**Computed band gaps for a set of crystals of space group Imm2 that contain phosphorus**

Using VASP with LAK, I calculated the band gaps of 14 crystals of space group Imm2 that contain phosphorus, and these are the values. All structures come from an earlier relaxation with PBEsol. The mean atomic mass is taken from the formula and is not an output of the calculations.

```
crystal,band gap (eV),mean atomic mass (u)
Ga3AsP2,2.1,58
Ga5As3P2,1.9,64
Al3As2P,2.1,44
Ga2In3AsP4,1.5,68
GaIn4As3P2,1.0,82
Al2In5As6P,1.2,79
Nb2AsP,0.0,73
In5As3P2,1.0,86
Ga2InAsP2,1.7,65
Al3AsP2,2.2,36
TaNbAsP,0.0,95
Ga3In2As3P2,1.2,73
AlIn2SbP2,1.1,73
AlIn2P3,2.3,58
```

The mean atomic mass and the band gap tend to run against each other: a higher mean atomic mass mostly comes with a smaller band gap. Compared with Nb2AsP, GaIn4As3P2 has a higher mean atomic mass (82 u against 73 u) and still a band gap that is larger (1.0 eV against 0.0 eV).

The calculations say nothing about whether each of these crystals can actually be made. Some are known only on paper.